Table of change in volume per atom, maximum gap near the Fermi level and distance to the site's neighbours, point defects in crystals that contain aluminium

The table below lists the change in volume per atom, maximum gap near the Fermi level and distance to the site's neighbours of 13 point defects in crystals that contain aluminium, calculated with r2SCAN in VASP.

```
crystal      crystal structure                      defect  change in volume (%)  max. gap near the Fermi level (eV)  mean distance to neighbours (Å)
AlCdBiTe                   R3m  Br-doped, cell of 28 atoms                  1.22                                 0.3                            2.938
AlBAs2                      Cm  Si-doped, cell of 32 atoms                  2.46                                 0.5                            2.381
AlInSbP                    R3m  Ge-doped, cell of 28 atoms                 -1.68                                 0.5                            2.503
Al3Ga3SbAs5               P3m1                    8.33% Si                  0.24                                 0.6                            2.520
Al2Ga3Sb5                   Cm                    11.1% Mg                  0.90                                 0.9                            2.758
AlAgS2                   I-42d  Ge-doped, cell of 32 atoms                  1.31                                 1.1                            2.403
Al4GaSb5                  Imm2  Si-doped, cell of 30 atoms                 -1.76                                 1.3                            2.446
AlCuO2                P6_3/mmc  Pt-doped, cell of 32 atoms                  0.61                                 1.3                            1.998
AlBPN                     P3m1  Ge-doped, cell of 36 atoms                  2.91                                 1.5                            1.945
AlAgO2                P6_3/mmc  In-doped, cell of 32 atoms                  4.20                                 1.7                            2.100
InAlN2                    R-3m                    14.3% Sn                  1.29                                 2.1                            2.306
TaAlO4                  I4_1md  Nb-doped, cell of 36 atoms                 -0.04                                 2.9                            1.986
Al5InN6                     Cm  Mg-doped, cell of 36 atoms                  1.16                                 3.0                            2.064
```

- On the whole, the distance to the site's neighbours is smaller where the maximum gap near the Fermi level is larger, though the tendency is not strict.
- The tendency does not hold for InAlN2 with 14.3% Sn and Pt-doped AlCuO2. Although the maximum gap near the Fermi level of InAlN2 with 14.3% Sn is larger (2.1 eV, compared with 1.3 eV), its distance to the site's neighbours of 2.306 Å is larger than the 1.998 Å of Pt-doped AlCuO2.
- Mg-doped Al5InN6 shows the largest maximum gap near the Fermi level, 3.0 eV, whereas Br-doped AlCdBiTe shows the smallest, 0.3 eV.
- The mean maximum gap near the Fermi level is 2.2 eV among the 3 crystals that contain nitrogen and 1.1 eV among those that do not.